A table of electron affinity, minimum direct gap, ionisation energy and mean nearest-neighbour distance for films that contain phosphorus

Here we have 7 films that contain phosphorus, and for each one the electron affinity, minimum direct gap, ionisation energy and mean nearest-neighbour distance were calculated with HSE06, using VASP.

| crystal | crystal structure | film | electron affinity (eV) | minimum direct gap (eV) | ionisation energy (eV) | mean nearest-neighbour distance (Å) |
|---|---|---|---|---|---|---|
| Al4GaAsP4(010) | Cm | 3.9 Å | 3.49 | 3.041 | 6.4 | 2.2958 |
| Al2AsP(100) | Pmn2_1 | 3.9 Å | 3.47 | 2.957 | 6.3 | 2.3185 |
| AlBPN(11-20) | P3m1 | 6.3 Å | 3.01 | 2.759 | 5.8 | 1.6887 |
| AlGa2As2P(010) | Imm2 | 11.9 Å | 4.01 | 2.210 | 5.6 | 2.3870 |
| SrZn2P2(11-20) | P-3m1 | 6.1 Å | 2.76 | 1.536 | 4.3 | 2.5182 |
| Al4Sb2AsP(010) | Cm | 10.4 Å | 4.30 | 1.448 | 5.6 | 2.4477 |
| Al3Ga3Sb2As3P(010) | Cm | 6.1 Å | 4.68 | 1.140 | 5.6 | 2.4526 |

Looking across the table, a larger mean nearest-neighbour distance tends to come with a lower ionisation energy. The tendency does not hold for every pair. Al4GaAsP4(010) has the larger mean nearest-neighbour distance (2.2958 Å against 1.6887 Å for AlBPN(11-20)), yet its ionisation energy of 6.4 eV is higher than that of AlBPN(11-20), at 5.8 eV. SrZn2P2(11-20) comes out with the largest mean nearest-neighbour distance in the table, 2.5182 Å, while AlBPN(11-20) has the smallest, 1.6887 Å.